### Computed defect formation energy and maximum shift of a host atom of point defects in crystals that contain barium

We calculated the defect formation energy and maximum shift of a host atom of 13 point defects in crystals that contain barium. The method was PET-OMAD-S, and the program was UPET. The results are in the table.

```json
[
  {"crystal": "BaHfBiSb", "crystal structure": "R3m", "defect": "Ba-on-Hf antisite, cell of 28 atoms", "defect formation energy (eV)": -0.17, "max. shift of a host atom (Å)": 0.362},
  {"crystal": "Ba5Ge3", "crystal structure": "P4/ncc", "defect": "Ge vacancy (next to 1 Ge), cell of 31 atoms", "defect formation energy (eV)": 0.22, "max. shift of a host atom (Å)": 0.199},
  {"crystal": "KBaNa4", "crystal structure": "P-6m2", "defect": "Ba-on-Na antisite (site 3 of 3), cell of 36 atoms", "defect formation energy (eV)": 0.38, "max. shift of a host atom (Å)": 0.194},
  {"crystal": "Ba", "crystal structure": "bcc", "defect": "Ba vacancy, cell of 31 atoms", "defect formation energy (eV)": 0.72, "max. shift of a host atom (Å)": 0.174},
  {"crystal": "BaSrPt2Sb6", "crystal structure": "Amm2", "defect": "Sb vacancy (site 2 of 3), cell of 29 atoms", "defect formation energy (eV)": 0.74, "max. shift of a host atom (Å)": 0.334},
  {"crystal": "Ba2AuPtAs2", "crystal structure": "P-6m2", "defect": "Au vacancy, cell of 23 atoms", "defect formation energy (eV)": 0.91, "max. shift of a host atom (Å)": 0.074},
  {"crystal": "BaAl4", "crystal structure": "I4/mmm", "defect": "Al vacancy (4-fold site), cell of 44 atoms", "defect formation energy (eV)": 1.21, "max. shift of a host atom (Å)": 0.107},
  {"crystal": "BaAl2", "crystal structure": "cubic Laves", "defect": "Ba vacancy, cell of 23 atoms", "defect formation energy (eV)": 1.35, "max. shift of a host atom (Å)": 0.137},
  {"crystal": "BaSi2", "crystal structure": "CdI2 type", "defect": "Au interstitial, cell of 28 atoms", "defect formation energy (eV)": 1.37, "max. shift of a host atom (Å)": 0.556},
  {"crystal": "BaZnGaPt", "crystal structure": "R3m", "defect": "Ga vacancy, cell of 31 atoms", "defect formation energy (eV)": 1.63, "max. shift of a host atom (Å)": 0.228},
  {"crystal": "BaPtSi", "crystal structure": "P2_13", "defect": "Si-on-Pt antisite, cell of 24 atoms", "defect formation energy (eV)": 1.74, "max. shift of a host atom (Å)": 0.068},
  {"crystal": "Ba2LaTaCu2O8", "crystal structure": "P4/mmm", "defect": "H interstitial, cell of 29 atoms", "defect formation energy (eV)": 2.89, "max. shift of a host atom (Å)": 0.163},
  {"crystal": "Ba7Ga4As9", "crystal structure": "Pmmn", "defect": "Ba vacancy (7-fold site), cell of 39 atoms", "defect formation energy (eV)": 3.96, "max. shift of a host atom (Å)": 0.419}
]
```

We looked for a link between maximum shift of a host atom and defect formation energy. The table showed none that was clear.

The defects were neutral. Their energies were taken for atoms exchanged with the pure elements.